## Calculated mean nearest-neighbour distance and density for crystals of space group P-3m1 that contain selenium

Using VASP with PBE+D3(BJ), we computed the mean nearest-neighbour distance and density of 9 crystals of space group P-3m1 that contain selenium. The table gives the values. The mean atomic mass needed no calculation beyond the formula.

| crystal | mean nearest-neighbour distance (Å) | mean atomic mass (u) | density (g/cm³) |
|---|---|---|---|
| W2Te3Se | 2.6650 | 138 | 9.936 |
| VWSe4 | 2.5071 | 92 | 7.798 |
| ZrHf4Se10 | 2.6705 | 106 | 7.275 |
| Hf2TaSe2S4 | 2.5403 | 92 | 7.140 |
| Hf5Se4S6 | 2.5703 | 93 | 6.863 |
| Ga2Se3 | 2.5476 | 75 | 5.756 |
| Zr2Se3S | 2.6422 | 75 | 5.265 |
| Al2GaInSe6 | 2.5261 | 71 | 5.022 |
| V3Se2S4 | 2.3636 | 49 | 4.777 |

As a tendency, a higher mean atomic mass went with a larger mean nearest-neighbour distance in this table. VWSe4 and Ga2Se3 went against the tendency. The mean atomic mass was higher for VWSe4 (92 u) than for Ga2Se3 (75 u), while the mean nearest-neighbour distance of VWSe4 (2.5071 Å) was smaller than that of Ga2Se3 (2.5476 Å). Hf2TaSe2S4 and Zr2Se3S also went against the trend: Hf2TaSe2S4 had the higher mean atomic mass (92 u against 75 u), yet its mean nearest-neighbour distance was smaller than that of Zr2Se3S (2.5403 Å against 2.6422 Å). At the top of the range for mean nearest-neighbour distance was ZrHf4Se10 with 2.6705 Å. At the bottom was V3Se2S4 with 2.3636 Å.